# Crystals that contain indium: elastic constant C44 and estimated Vickers hardness

For 8 crystals that contain indium, the table gives elastic constant C44 and estimated Vickers hardness. The values come from SevenNet-l3i5 calculations that I run in SevenNet 0.13.0.

```
crystal             C44 (GPa)  estimated Vickers hardness (GPa)
Ga2InN3 (P6_3mc)           61                                11
AlGa3In2N6 (P3m1)          58                                11
GaIn5N6 (R3)               49                                 8
InN (zinc blende)          68                                 7
InP (zinc blende)          42                                 6
Ga2InAs2P (P3m1)           27                                 4
AlGa3In2As6 (P3m1)         25                                 4
In2SbAs (P-4m2)            19                                 2
```

Crystals with a higher elastic constant C44 mostly have a higher estimated Vickers hardness as well, though not without exception. Compare InN with AlGa3In2N6. The elastic constant C44 is 68 GPa for InN and 58 GPa for AlGa3In2N6. The estimated Vickers hardness is 7 GPa and 11 GPa. So InN has the higher elastic constant C44 and yet the lower estimated Vickers hardness. InN has the highest elastic constant C44 in the table, 68 GPa, and In2SbAs the lowest, 19 GPa. The mean elastic constant C44 is 24 GPa among the crystals that contain arsenic (there are 3) and 56 GPa among the others.